## Films with (100) faces compared by minimum direct gap, ionisation energy and electron affinity

Here we collect calculated values of the minimum direct gap, ionisation energy and electron affinity for 14 films with (100) faces. Every value comes from PBE0@PBE calculations run in GPAW. The crystal structures had been relaxed beforehand with a different method, LDA.

```
crystal,crystal structure,film,minimum direct gap (eV),ionisation energy (eV),electron affinity (eV)
Li2Bi2Se3S(100),Imm2,5.6 Å,2.2,5.563,3.341
IrSbS(100),Pmn2_1,3.8 Å,1.5,5.624,4.224
Ga2InAs3(100),Imm2,6.1 Å,2.0,5.666,4.153
Al2InAs3(100),I-4m2,8.2 Å,2.8,5.899,3.550
ZrHfO4(100),Pmmn,5.3 Å,5.0,6.054,1.070
LiAgS(100),Cmcm,6.8 Å,3.9,6.077,2.337
HfO2(100),P4_2/nmc,7.0 Å,6.3,7.246,1.002
ZnO(100),P4_2/mnm,8.3 Å,3.7,7.460,3.766
InHO2(100),Pmn2_1,6.5 Å,4.3,8.407,4.075
AlGaO3(100),C2/m,11.5 Å,5.9,8.478,2.573
HfGeO4(100),Cmmm,6.5 Å,4.3,9.742,5.402
SiGeO4(100),Pmn2_1,5.5 Å,5.8,9.797,4.062
ZnHgF4(100),Cmmm,14.0 Å,4.3,9.952,5.643
CO2(100),P4_12_12,6.0 Å,7.7,10.348,2.686
```

For the ionisation energy, the extremes are CO2(100) (10.348 eV) and Li2Bi2Se3S(100) (5.563 eV), the former being the highest and the latter the lowest. There is a tendency, rather than a strict rule, for a larger minimum direct gap to accompany a higher ionisation energy. Compare HfO2(100) with ZnHgF4(100). The minimum direct gap is 6.3 eV for HfO2(100) and 4.3 eV for ZnHgF4(100), so HfO2(100) has the larger minimum direct gap, but its ionisation energy is lower: 7.246 eV against 9.952 eV.